For each of 9 crystals of four elements, the table shows the transverse speed of sound and elastic constant C33. These are calculated values (SevenNet-l3i5, SevenNet).

```
crystal               transverse speed of sound (km/s)  C33 (GPa)
ZnCu2GeSe4 (I-4)                                  1.97      76.43
Ba3Nb2PbO9 (P-3m1)                                2.43     133.77
GaInCu2O5 (P6_3/mmc)                              2.20     171.49
MnFeCo3Ni3 (P4mm)                                 3.02     179.58
Co2NiIrSi8 (R3m)                                  2.02     222.23
KLaRu2O6 (P4/mmm)                                 3.06     251.08
Nb3Co3Si2Ge (P-6)                                 3.04     290.44
Ba2SrZr3O9 (P4/mmm)                               3.90     296.87
BaSrHf2O6 (P4/mmm)                                3.53     322.28
```

As a rule, a higher elastic constant C33 comes with a higher transverse speed of sound here, with some exceptions. Co2NiIrSi8 and Ba3Nb2PbO9 are an exception. Co2NiIrSi8 has a higher elastic constant C33 than Ba3Nb2PbO9 (222.23 GPa and 133.77 GPa), but a lower transverse speed of sound (2.02 km/s and 2.43 km/s).